Listed below are 9 crystals that contain germanium together with their elastic constant C11, maximum zone-centre phonon frequency without LO shift and elastic constant C12. Each value is the result of a PET-OMat-S calculation performed in UPET 0.3.1.

```
crystal            C11 (GPa)  max. phonon at Γ, no LO shift (cm⁻¹)  C12 (GPa)
Hf5GeN8 (I-4)            139                                792.30        131
GePbTeSe (P4/mmm)         74                                 95.96         50
HfSiGe2 (P-4m2)           74                                336.50         35
MgGa2AgGe2 (P3m1)         55                                190.85         86
GeSn5N8 (I-4)            116                                720.90         84
GePb4C3 (P-4m2)          110                                467.89         33
Ti2SiGe (P-6m2)          107                                382.35         78
CdGeTeS (R3m)             63                                200.09         28
Mn3CrGe4 (R3)            230                                299.72         61
```

- At the two ends of the range in elastic constant C11 are MgGa2AgGe2, with 55 GPa, and Mn3CrGe4, with 230 GPa.
- As a rule, the crystals whose maximum zone-centre phonon frequency without LO shift is higher are also those whose elastic constant C11 is higher. The tendency is not without exceptions.
- One departure from the trend concerns GePb4C3 and Mn3CrGe4. With a maximum zone-centre phonon frequency without LO shift of 467.89 cm⁻¹, GePb4C3 lies above Mn3CrGe4 at 299.72 cm⁻¹, but its elastic constant C11, 110 GPa, is lower than that of Mn3CrGe4, 230 GPa.